**Calculated values of formation energy, volume per atom and density for crystals of two elements**

Calculations with WC in SIESTA gave the formation energy, volume per atom and density of 18 crystals of two elements, which are listed in the table.

```
crystal   structure  formation energy (eV/atom)  volume per atom (Å³)  density (g/cm³)
GaP        wurtzite                     −0.3904                 20.49            4.080
GeSn       wurtzite                      0.0404                 29.18            5.444
ZrO2       I4_1/amd                     −3.6185                 14.30            4.770
CoPd         P4/mmm                      0.1005                 12.76           10.760
FeNi3          Pmmm                     −0.0554                 10.65            9.040
Mg3Au         P-6m2                     −0.2027                 20.42            5.486
LiPd           R-3m                     −0.4142                 13.55            6.944
NiGe           Pnma                     −0.3018                 13.34            8.172
KPb3           R-3m                     −0.1271                 32.02            8.565
SrTe      rock salt                     −1.8527                 36.12            4.948
LiPd      CsCl type                     −0.3902                 12.78            7.366
ZnCu      CsCl type                     −0.1137                 12.25            8.739
Pd3Pt    Cu3Au type                     −0.0204                 14.72           14.504
TaNb3         Fm-3m                     −0.0001                 17.71           10.775
NiCu      CsCl type                      0.0862                 10.89            9.319
In3Au         Fm-3m                      0.0120                 22.99            9.776
BaF2       fluorite                     −4.0572                 19.33            5.020
TiO2         P6_222                     −3.0899                 19.65            2.249
```

The highest formation energy in the table belonged to CoPd (0.1005 eV/atom), the lowest to BaF2 (−4.0572 eV/atom). The formation energy mostly rose with the density across the table.

An exception appeared between KPb3 and GeSn. The density was 8.565 g/cm³ for KPb3 and 5.444 g/cm³ for GeSn, but the formation energy was −0.1271 eV/atom and 0.0404 eV/atom, so the formation energy of KPb3 was lower. Likewise, Pd3Pt showed the higher density (14.504 g/cm³, compared with 9.319 g/cm³ for NiCu), while its formation energy was lower (−0.0204 eV/atom, compared with 0.0862 eV/atom). For SrTe the density was 4.948 g/cm³ and the formation energy −1.8527 eV/atom. For BaF2 the density was close, at 5.020 g/cm³, but the formation energy was −4.0572 eV/atom.